Calculated band gaps for crystals of space group Cm

Calculations with PBEsol, performed in VASP, provide the band gaps of the 19 crystals of space group Cm tabulated below. The mean atomic mass is obtained from the formula of each compound and is therefore not an outcome of the calculations.

| crystal | band gap (eV) | mean atomic mass (u) |
|---|---|---|
| Si3Ge13 | 0.14 | 64.3 |
| Sc | 0.00 | 45.0 |
| KBr | 4.28 | 59.5 |
| RbBr | 3.93 | 82.7 |
| Si7C | 0.00 | 26.1 |
| KI | 3.82 | 83.0 |
| ZnCd3Te4 | 0.70 | 114.1 |
| MgO | 2.87 | 20.2 |
| CsBr | 4.23 | 106.4 |
| Ge | 0.00 | 72.6 |
| B | 0.00 | 10.8 |
| SrCl2 | 5.24 | 52.8 |
| CoPt9Ir6 | 0.00 | 185.5 |
| BAsI6 | 1.03 | 105.9 |
| Al36O | 0.00 | 26.7 |
| Cd4Te3S | 0.37 | 108.1 |
| ScAl2N3 | 3.53 | 23.5 |
| TiAl3 | 0.00 | 32.2 |
| NbSb | 0.00 | 107.3 |

Knowledge of the mean atomic mass of a crystal in this table gives little indication of its band gap. Separating out the 3 crystals that contain bromine gives a mean band gap of 4.15 eV for this subset and 1.11 eV for the others.

Band gaps calculated with PBEsol are usually smaller than measured ones.